Here 12 crystals of two elements are set out with their volume per atom and maximum zone-centre phonon frequency without LO shift. None of these figures is measured: each was computed with PET-OMat-S in UPET 0.3.1.

| crystal | structure | volume per atom (Å³) | max. phonon at Γ, no LO shift (cm⁻¹) |
|---|---|---|---|
| EuTe | rock salt | 35.19 | 105.7 |
| TmSb | rock salt | 28.89 | 130.3 |
| SiGe | Pmm2 | 21.95 | 458.5 |
| ZrTa | P-3m1 | 20.72 | 164.4 |
| Cu2Te | antifluorite | 19.37 | 108.8 |
| ScS | rock salt | 17.79 | 304.2 |
| MgZn2 | cubic Laves | 16.72 | 260.8 |
| AlW3 | Pm-3n | 15.66 | 342.2 |
| Cu7Rh | P-6m2 | 13.40 | 293.8 |
| NiCu | CsCl type | 11.24 | 264.6 |
| IrO2 | Pa-3 | 9.99 | 666.0 |
| BN | wurtzite | 5.96 | 1111.1 |

At one end of the range of volumes per atom stands EuTe, with 35.19 Å³. At the other end is BN, with 5.96 Å³. As a general tendency, where the volume per atom is larger, the maximum zone-centre phonon frequency without LO shift is lower. This does not hold for every pair. Although the volume per atom of SiGe (21.95 Å³) is larger than that of MgZn2 (16.72 Å³), the maximum zone-centre phonon frequency without LO shift of SiGe is higher: 458.5 cm⁻¹ against 260.8 cm⁻¹.